Substitution energy and distance to the site's neighbours for a set of point defects in crystals that contain tin

The following table collects the calculated substitution energy and distance to the site's neighbours of 10 point defects in crystals that contain tin. The calculations were carried out in UPET at the PET-OMat-S level.

```
crystal     crystal structure                      defect  substitution energy (eV)  mean distance to neighbours (Å)
SiSn                     R-3m  Al-doped, cell of 28 atoms                      0.14                            2.604
Sn2TeS3                  Ima2  Ti-doped, cell of 24 atoms                     -2.22                            2.594
Si4SnC5                   R3m  Bi-doped, cell of 40 atoms                      4.53                            2.189
Sn2SeS3                  R-3m  Te-doped, cell of 24 atoms                      0.61                            2.915
Mg2SiSnN4                 I-4  Bi-doped, cell of 32 atoms                      4.63                            2.380
Fe3Sn                   Fm-3m  In-doped, cell of 32 atoms                      0.53                            2.619
Ge7Sn                     R3m  Bi-doped, cell of 32 atoms                      0.65                            2.749
MgSnSb2                   R3m  In-doped, cell of 28 atoms                      0.01                            2.924
Ba2SnO4                I4/mmm  In-doped, cell of 35 atoms                      1.71                            2.182
Cu2ZnSnSe4                I-4   P-doped, cell of 32 atoms                      1.64                            2.461
```

The substitution energy ranges from -2.22 eV for Ti-doped Sn2TeS3 to 4.63 eV for Bi-doped Mg2SiSnN4. A larger distance to the site's neighbours goes, as a rule, with a lower substitution energy. A counterexample is provided by Te-doped Sn2SeS3 and Ti-doped Sn2TeS3. The distance to the site's neighbours is 2.915 Å for Te-doped Sn2SeS3 and 2.594 Å for Ti-doped Sn2TeS3, so that of Te-doped Sn2SeS3 is larger. The substitution energy is 0.61 eV for Te-doped Sn2SeS3 and -2.22 eV for Ti-doped Sn2TeS3, so that of Te-doped Sn2SeS3 is higher. With almost equal distance to the site's neighbours, at 2.594 Å for Ti-doped Sn2TeS3 and 2.619 Å for In-doped Fe3Sn, the two crystals differ distinctly in substitution energy, at -2.22 eV and 0.53 eV respectively.